# Band gap, formation energy, mean nearest-neighbour distance and density for a set of crystals that contain germanium

Below you will find 9 crystals that contain germanium, together with their band gap, formation energy, mean nearest-neighbour distance and density. These numbers were calculated using VASP 6.6.1 and RPBE+D3.

| crystal | band gap (eV) | formation energy (eV/atom) | mean nearest-neighbour distance (Å) | density (g/cm³) |
|---|---|---|---|---|
| SiGeO4 (C2) | 3.854 | −2.08 | 1.698 | 2.87 |
| Si2GeSnO8 (P1) | 3.082 | −2.03 | 1.714 | 3.07 |
| GeS2 (I-42d) | 2.392 | −0.40 | 2.258 | 3.16 |
| GeS2 (P4_2/nmc) | 1.142 | −0.37 | 2.266 | 3.26 |
| Si2GeC (R3m) | 0.000 | 0.37 | 2.046 | 3.79 |
| GeS2 (Pa-3) | 0.000 | −0.02 | 2.469 | 4.14 |
| Zn2Cd2SiGeS8 (C2/m) | 0.237 | −0.51 | 2.383 | 4.23 |
| ZnCdGeS4 (Imma) | 0.172 | −0.45 | 2.438 | 4.39 |
| ZnGeN2 (P-6m2) | 0.000 | 0.72 | 1.887 | 5.29 |

As a rule, crystals with a higher density have a smaller band gap, though there are exceptions. Compared with Si2GeC, Zn2Cd2SiGeS8 has the higher density (4.23 g/cm³ against 3.79 g/cm³), yet its band gap of 0.237 eV is larger than the 0.000 eV of Si2GeC. Averaged over the 3 crystals that contain zinc, the density is 4.64 g/cm³, compared with 3.38 g/cm³ for the remaining crystals. The density ranges from 2.87 g/cm³ for SiGeO4 up to 5.29 g/cm³ for ZnGeN2.

As a rule, band gaps from RPBE+D3 are smaller than measured band gaps.